**Calculated Young's modulus and mean nearest-neighbour distance of crystals of space group R3**

For each of 17 crystals of space group R3, Young's modulus and mean nearest-neighbour distance are given. These were obtained with PET-MAD-S 1.6+D3(BJ), run in UPET 0.3.1.

| crystal | Young's modulus (GPa) | mean nearest-neighbour distance (Å) |
|---|---|---|
| BiSbI6 | 17.83 | 3.034 |
| InSbI6 | 21.41 | 2.941 |
| ScSbI6 | 18.66 | 2.906 |
| Sn3Se4S2 | 50.97 | 2.638 |
| Ca2ZrHfS6 | 78.73 | 2.585 |
| ZnGeBr6 | 25.94 | 2.515 |
| Ru4Ge3Pb | 173.63 | 2.480 |
| ZrHfTiS6 | 64.58 | 2.466 |
| AlGaIn2S6 | 88.43 | 2.438 |
| Ru4SiGe3 | 186.06 | 2.410 |
| NaLiHfMoO6 | 146.07 | 1.960 |
| NaLiZrMoO6 | 129.43 | 1.957 |
| Ga3In3WO12 | 139.00 | 1.939 |
| Na2TiMoO6 | 71.94 | 1.925 |
| Sc3Ga3WO12 | 194.96 | 1.922 |
| Al3Ga3WO12 | 270.03 | 1.882 |
| NaLiTiMoO6 | 98.02 | 1.879 |

Al3Ga3WO12 has the highest Young's modulus in the table, at 270.03 GPa. BiSbI6 has the lowest, at 17.83 GPa. Where the mean nearest-neighbour distance is larger, the Young's modulus is usually lower. Compare Ru4Ge3Pb (mean nearest-neighbour distance 2.480 Å, Young's modulus 173.63 GPa) with Na2TiMoO6 (mean nearest-neighbour distance 1.925 Å, Young's modulus 71.94 GPa). Ru4Ge3Pb has the larger mean nearest-neighbour distance, yet the higher Young's modulus.